Crystals that contain iron compared by maximum atomic spin moment, degree of spin polarisation near the Fermi level and density of states near the Fermi level

For 12 crystals that contain iron, maximum atomic spin moment, degree of spin polarisation near the Fermi level and density of states near the Fermi level were computed using MS2 in GPAW, and the results are collected below. Relaxation of the structures was done separately, with PBEsol, before the runs listed here. Mean atomic mass follows from the chemical formula alone and is given for comparison.

| crystal | max. spin moment of an atom (μB) | degree of spin polarisation (%) | DOS within 0.2 eV of the Fermi level (states/eV per atom) | mean atomic mass (u) |
|---|---|---|---|---|
| Fe3Ni (Cu3Au type) | 1.905 | 1 | 1.0 | 57 |
| FeSn (P6/mmm) | 2.008 | 4 | 0.6 | 87 |
| FePb (P6/mmm) | 2.435 | 8 | 0.5 | 132 |
| FeCoNiPt (Pmmm) | 3.021 | 9 | 0.4 | 92 |
| Fe2B (I4/mcm) | 2.192 | 13 | 0.5 | 41 |
| GaFe3 (Cu3Au type) | 2.342 | 17 | 0.5 | 59 |
| FeGe (P6/mmm) | 1.410 | 34 | 0.5 | 64 |
| GaFe3 (Fm-3m) | 2.279 | 50 | 1.0 | 59 |
| FeB (Pnma) | 1.291 | 53 | 0.6 | 33 |
| FeAs (rock salt) | 2.360 | 57 | 1.2 | 65 |
| Fe3Pt (Cu3Au type) | 2.801 | 64 | 1.0 | 91 |
| Fe3Pd (Cu3Au type) | 2.812 | 72 | 1.0 | 68 |

- The mean atomic mass mostly follows the maximum atomic spin moment: the larger the one, the higher the other, with some exceptions.
- Not every pair fits. Fe2B has 2.192 μB for the maximum atomic spin moment and FeGe has 1.410 μB, but the mean atomic mass of Fe2B (41 u) is lower than that of FeGe (64 u).
- Compare GaFe3 (Cu3Au type) with FeSn as well. The maximum atomic spin moment of GaFe3 (Cu3Au type) is larger (2.342 μB vs 2.008 μB), while the mean atomic mass of GaFe3 (Cu3Au type) is lower (59 u vs 87 u).
- At 3.021 μB, the maximum atomic spin moment of FeCoNiPt is the largest in the set, while FeB sits at the bottom with 1.291 μB.
- Each step down the group increases the maximum atomic spin moment, as the series shows: FeGe 1.410 μB, FeSn 2.008 μB, FePb 2.435 μB.